Mean nearest-neighbour distance and surface energy across films with (11-20) faces that contain arsenic

For 6 films with (11-20) faces that contain arsenic I calculated the mean nearest-neighbour distance and surface energy with PET-OMat-S, using UPET 0.3.1, and collected the results below.

```
crystal,crystal structure,film,mean nearest-neighbour distance (Å),surface energy (J/m²)
CaGa2As2(11-20),R-3m,6.1 Å,2.53,0.712
Al2SbAs(11-20),R3m,6.3 Å,2.52,0.589
NiAs(11-20),NiAs type,3.6 Å,2.33,0.584
Al2GaAs3(11-20),P3m1,4.0 Å,2.42,0.535
Li2Zn2AsP(11-20),R3m,6.2 Å,2.46,0.519
In3AsP2(11-20),P3m1,8.4 Å,2.58,0.512
```

Of all the crystals here, In3AsP2(11-20) has the lowest surface energy, 0.512 J/m², and CaGa2As2(11-20) the highest, 0.712 J/m². Within this table, knowing the surface energy doesn't help much in guessing the mean nearest-neighbour distance.